Mean nearest-neighbour distance and density of crystals that contain germanium

This table covers 10 crystals that contain germanium. Its columns give the mean nearest-neighbour distance and density, computed with rigid-ion Morse using LAMMPS. One column is different. The mean atomic mass comes from the formula, not from the calculations. One caveat: these calculations say nothing about whether each crystal can be made. Some are only known on paper.

\begin{tabular}{lrrr}
\hline
crystal & mean nearest-neighbour distance (Å) & mean atomic mass (u) & density (g/cm³) \\
\hline
Mg4GeSnO8 (P3m1) & 1.8704 & 30 & 4.138 \\
Ba2SiGeO6 (P2\_1) & 1.8345 & 47 & 4.586 \\
Ti2GeSnO8 (Pmmm) & 1.9313 & 35 & 5.439 \\
SiGe3O8 (R-3) & 1.8841 & 31 & 5.950 \\
BaGeO3 (P2\_12\_12\_1) & 1.8879 & 52 & 4.860 \\
GeSnO4 (Immm) & 1.9302 & 43 & 6.628 \\
SiGeSn6O16 (Pmmm) & 1.9426 & 45 & 6.615 \\
TiGeSn2O8 (R3m) & 1.7770 & 40 & 2.654 \\
GeSnO4 (P2/c) & 1.8930 & 43 & 6.715 \\
ZrTiGe2O8 (Immm) & 1.9135 & 34 & 5.415 \\
\hline
\end{tabular}

The mean nearest-neighbour distance and the density tend to move together. A larger mean nearest-neighbour distance usually comes with a higher density. There can be exceptions. Compare Ti2GeSnO8 with GeSnO4 (P2/c). The mean nearest-neighbour distance is 1.9313 Å for Ti2GeSnO8 and 1.8930 Å for GeSnO4 (P2/c). The density is 5.439 g/cm³ for Ti2GeSnO8 and 6.715 g/cm³ for GeSnO4 (P2/c). So here the trend breaks, since the density of Ti2GeSnO8 is lower. Here is another exception. ZrTiGe2O8 has the larger mean nearest-neighbour distance, 1.9135 Å against 1.8841 Å for SiGe3O8. Still, its density is lower: 5.415 g/cm³ against 5.950 g/cm³. Compare BaGeO3 and GeSnO4 (P2/c). Their mean nearest-neighbour distance is nearly the same, 1.8879 Å and 1.8930 Å. Their density is clearly different, 4.860 g/cm³ and 6.715 g/cm³. GeSnO4 (P2/c) has the highest density here, 6.715 g/cm³. TiGeSn2O8 has the lowest, 2.654 g/cm³.